This section reports calculated maximum shift of a host atom and defect formation energy for 14 point defects in crystals that contain tellurium. All values were obtained with r2SCAN+rVV10 as implemented in the unnamed code.

| crystal | crystal structure | defect | max. shift of a host atom (Å) | defect formation energy (eV) |
|---|---|---|---|---|
| V2Mo2Te7Se | P3m1 | Te vacancy (site 6 of 7), cell of 35 atoms | 1.70 | 0.400 |
| Ge4SnTe4Se | R3m | Sn interstitial, cell of 31 atoms | 1.76 | 2.125 |
| Sn3Te4 | R-3m | Ne interstitial, cell of 29 atoms | 0.17 | 0.559 |
| ReMo3TeS7 | P3m1 | Re-on-Mo antisite (site 1 of 3), cell of 36 atoms | 0.02 | 1.945 |
| ScGe2SbTe5 | P3m1 | Te vacancy (next to 3 Sc), cell of 35 atoms | 0.23 | 3.492 |
| ZnCdTeSe | Cm | Cd-on-Te antisite (site 2 of 3), cell of 24 atoms | 0.80 | 3.009 |
| Mo2TeS3 | P3m1 | S vacancy (site 1 of 3), cell of 23 atoms | 0.04 | 3.499 |
| MgPbTeSe | R3m | Te-on-Mg antisite, cell of 28 atoms | 0.64 | 3.436 |
| TaW3Te4Se4 | P3m1 | Te-on-Se antisite (site 1 of 4), cell of 36 atoms | 0.11 | 0.628 |
| Mo4Te4Se3S | P3m1 | Te-on-Se antisite (site 2 of 3), cell of 48 atoms | 0.07 | 0.605 |
| Mo2Te3Se | P3m1 | Te vacancy (site 2 of 3), cell of 23 atoms | 0.06 | 2.976 |
| Ge4Sb2Te7 | R-3m | Te-on-Sb antisite, cell of 52 atoms | 0.13 | 1.091 |
| CuAgHgSnTe4 | I-4 | Sn vacancy, cell of 31 atoms | 0.41 | 2.235 |
| W4Te7Se | Cm | Se-on-Te antisite (site 3 of 7), cell of 24 atoms | 0.06 | -0.620 |

Sorting the crystals by maximum shift of a host atom does not bring out any consistent trend in the defect formation energy. Of the crystals in the table, the Sn interstitial in Ge4SnTe4Se has the largest maximum shift of a host atom at 1.76 Å, and the Re-on-Mo antisite in ReMo3TeS7 the smallest at 0.02 Å.

Defect energies are stated for neutral defects, with atoms exchanged with the pure elements.